For 17 crystals of space group C2, the volume per atom and net spin moment per atom were calculated with PBE+U, using VASP, and are collected in the table below. Note on the mass column: these values follow from the formulas and are not calculated results.

\begin{tabular}{lrrr}
\hline
crystal & mean atomic mass (u) & volume per atom (Å³) & net moment per atom (μB) \\
\hline
V4Ni3O6F6 & 31 & 13.3 & 0.105 \\
CsCoF3 & 50 & 17.4 & 0.600 \\
Sr3V4O9 & 38 & 12.9 & 0.500 \\
Sr7MnNi2O12 & 44 & 14.3 & 0.227 \\
BaGaCoF7 & 40 & 13.7 & 0.000 \\
Cr2OF5 & 27 & 12.3 & 0.625 \\
Sr3Nb2CoO9 & 43 & 13.4 & 0.200 \\
CrFeAg2O4 & 48 & 12.7 & 0.083 \\
LaNbVO6 & 42 & 13.4 & 0.111 \\
Na2Mn3Te3O16 & 35 & 11.8 & 0.375 \\
Fe5PO8 & 31 & 10.8 & 0.000 \\
Mg3V8CoO16 & 28 & 11.2 & 0.107 \\
Cr4OF11 & 27 & 12.5 & 0.688 \\
Li5VSi2O8 & 17 & 10.9 & 0.125 \\
CaCr2SnO6 & 36 & 12.3 & 0.600 \\
CaFe2GeO6 & 32 & 12.4 & 0.000 \\
Sr3Ni2Ge4O14 & 39 & 13.8 & 0.087 \\
\hline
\end{tabular}

Comparing the mean atomic mass with the net spin moment per atom, no clear pattern appears in these data. Averaged over the 4 crystals that contain chromium, the net spin moment per atom comes to 0.499 μB, compared with 0.187 μB for the rest.

Some of these crystals exist only on paper, and calculations like these do not show which of them can be made.